This table gives calculated values, not measured ones: the mean nearest-neighbour distance and work function of 13 films that contain zinc, obtained with r2SCAN in the unnamed code.

```
crystal,crystal structure,film,mean nearest-neighbour distance (Å),work function (eV)
Hf4ZnAu(110),–,"9 Å, Zn at the surface",2.8634,4.14
MgZnO2(100),Cmmm,7.8 Å,1.8930,6.05
BaZnGaPt(11-20),R3m,8.8 Å,2.6966,2.92
SrZnAu5(100),–,"11 Å, Au at the surface",2.7975,4.53
Sr5Zn2Al3Ge5(11-20),–,"11 Å, Zn at the surface",2.7013,3.24
Zn3Ru(100),I4/mmm,7.4 Å,2.5377,4.29
Lu4Zn2CuIr(10-10),R-3m,4.1 Å,2.7259,3.19
Y2ZnPt(110),P4/mmm,12.6 Å,2.9434,3.44
ZnCuAgPt(110),–,"9 Å, Ag at the surface",2.5959,4.85
ZnCdO2(010),Pmn2_1,12.2 Å,1.9782,5.53
CaZnNiP2(100),I-4m2,5.8 Å,2.4153,4.19
Mg3Zn2O5(100),C2/m,8.6 Å,1.9713,5.13
Ca5Zn4Co6Si10(100),–,"10 Å, Zn at the surface",2.4312,4.16
```

- The largest work function belongs to MgZnO2(100) (6.05 eV), the smallest to BaZnGaPt(11-20) (2.92 eV).
- Crystals with a larger mean nearest-neighbour distance mostly have a smaller work function.
- The tendency does not hold between Hf4ZnAu(110) and BaZnGaPt(11-20): the mean nearest-neighbour distance is 2.8634 Å for Hf4ZnAu(110) and 2.6966 Å for BaZnGaPt(11-20), but the work function is 4.14 eV for Hf4ZnAu(110) and 2.92 eV for BaZnGaPt(11-20), so Hf4ZnAu(110) has the larger work function.
- Another exception involves SrZnAu5(100) and Ca5Zn4Co6Si10(100). The mean nearest-neighbour distance of SrZnAu5(100) is larger than that of Ca5Zn4Co6Si10(100), at 2.7975 Å versus 2.4312 Å, but its work function of 4.53 eV is larger than the 4.16 eV of Ca5Zn4Co6Si10(100).